## Lattice parameter b, Debye temperature, bulk modulus and Young's modulus of crystals of space group P-1 that contain oxygen

The table below lists the lattice parameter b, Debye temperature, bulk modulus and Young's modulus of 10 crystals of space group P-1 that contain oxygen, calculated with SevenNet-l3i5 in SevenNet 0.13.0.

| crystal | b (Å) | elastic Debye temperature (K) | bulk modulus (GPa) | Young's modulus (GPa) |
|---|---|---|---|---|
| V2ZnP4O14 | 6.9810 | 413.09 | 60.82 | 71 |
| La2FeSiO6 | 5.4180 | 351.16 | 152.21 | 101 |
| ZrHf3O8 | 6.3813 | 315.39 | 169.69 | 113 |
| Sr3Cu2PbO6 | 7.1304 | 354.67 | 94.21 | 115 |
| La2MnSiO6 | 5.4940 | 388.97 | 158.20 | 122 |
| Gd4Lu3ScO12 | 5.8761 | 397.97 | 149.97 | 180 |
| Hf2TiVO8 | 5.6207 | 529.58 | 215.42 | 237 |
| HfGeSn2O8 | 5.6939 | 524.41 | 190.04 | 240 |
| HfTi2VO8 | 5.5659 | 601.32 | 216.48 | 241 |
| HfGe2SnO8 | 5.5446 | 563.35 | 194.38 | 260 |

The Debye temperature ranges from 315.39 K for ZrHf3O8 to 601.32 K for HfTi2VO8. There is a general trend for the Debye temperature and the Young's modulus to rise together, although it does not hold for every crystal. The trend has exceptions. V2ZnP4O14 has a higher Debye temperature than Sr3Cu2PbO6 (413.09 K against 354.67 K), yet its Young's modulus, 71 GPa, is lower than that of Sr3Cu2PbO6, 115 GPa.